### The outward shift of the neighbours, maximum shift of a host atom and defect formation energy of indium vacancies

The table below holds 8 indium vacancies. Its columns give the outward shift of the neighbours, maximum shift of a host atom and defect formation energy. The values come from calculations with PET-OMAD-S in UPET.

| crystal | crystal structure | defect | mean outward shift of neighbours (Å) | max. shift of a host atom (Å) | defect formation energy (eV) |
|---|---|---|---|---|---|
| In7Bi | P-6m2 | In vacancy (site 3 of 3), cell of 23 atoms | -0.032 | 0.04 | 0.5 |
| In2Ag9Sn | Cmmm | In vacancy, cell of 23 atoms | -0.050 | 0.06 | 1.2 |
| RbIn6Au4 | P-6m2 | In vacancy (11-fold site), cell of 32 atoms | -0.054 | 0.18 | 1.1 |
| MgIn7 | Fm-3m | In vacancy (next to 10 In and 2 Mg), cell of 31 atoms | -0.076 | 0.11 | 0.4 |
| GaIn6As7 | Cm | In vacancy (site 1 of 6), cell of 27 atoms | -0.425 | 0.57 | 3.1 |
| In4BSb3As2 | R3m | In vacancy (next to 1 As and 3 Sb), cell of 29 atoms | -0.472 | 0.50 | 1.1 |
| GaInAs2 | R3m | In vacancy, cell of 27 atoms | -0.498 | 0.58 | 2.7 |
| AlIn2Sb3 | I-4m2 | In vacancy, cell of 29 atoms | -0.520 | 0.59 | 2.1 |

Crystals with a higher defect formation energy mostly have a larger maximum shift of a host atom as well. This is a tendency, not a strict rule. An exception appears with the In vacancy in GaIn6As7 and the In vacancy in AlIn2Sb3. Of the two, the In vacancy in GaIn6As7 has the higher defect formation energy: 3.1 eV versus 2.1 eV. Its maximum shift of a host atom, however, is smaller: 0.57 Å versus 0.59 Å.

Consider the 3 crystals that contain arsenic. Their defect formation energy averages 2.3 eV. For all other crystals, the average is 1.1 eV. The defect formation energy is highest for the In vacancy in GaIn6As7 (3.1 eV). It is lowest for the In vacancy in MgIn7 (0.4 eV). The defect energies use the pure elements as the source and sink of atoms. The defects themselves are neutral.